### Calculated density of states near the Fermi level, surface energy and work function of films with (001) faces

Each of the 12 films with (001) faces in this table comes with its density of states near the Fermi level, surface energy and work function, as calculated with PBEsol in GPAW.

```
crystal,crystal structure,film,DOS within 0.2 eV of the Fermi level (states/eV per atom),surface energy (J/m²),work function (eV)
HfC(001),rock salt,11.5 Å,0.15,1.972,4.260
In(001),I4/mmm,9.0 Å,0.49,0.505,4.057
Co3Pd2(001),C2/m,4.1 Å,1.33,2.263,4.542
RhGe(001),Pnma,9.7 Å,0.53,1.823,4.629
CoNiSiGe(001),P2_1,9.0 Å,0.65,1.709,4.700
PdGe(001),Pnma,12.4 Å,0.40,1.435,4.530
CaAg(001),Cmcm,13.7 Å,0.62,0.767,3.119
Co2P(001),Pnma,6.5 Å,1.35,2.328,4.956
Li2Pt3B(001),P4_332,10.1 Å,0.27,1.648,4.363
Li4RhH4(001),I4/m,8.0 Å,0.18,0.714,3.107
Ta3SiGe5(001),C2,20.1 Å,0.56,1.982,4.431
CoB(001),Pnma,5.8 Å,0.85,3.557,5.182
```

The work function generally follows the surface energy. Crystals with a higher surface energy mostly show a larger work function, even if not all of them do. HfC(001) and PdGe(001) go against this trend. HfC(001) has the higher surface energy (1.972 J/m² against 1.435 J/m²), yet its work function is smaller, at 4.260 eV against 4.530 eV. CoB(001) has the highest surface energy in the table, at 3.557 J/m², and In(001) the lowest, at 0.505 J/m². The 4 crystals that contain cobalt have a mean surface energy of 2.464 J/m², compared with 1.356 J/m² for the rest.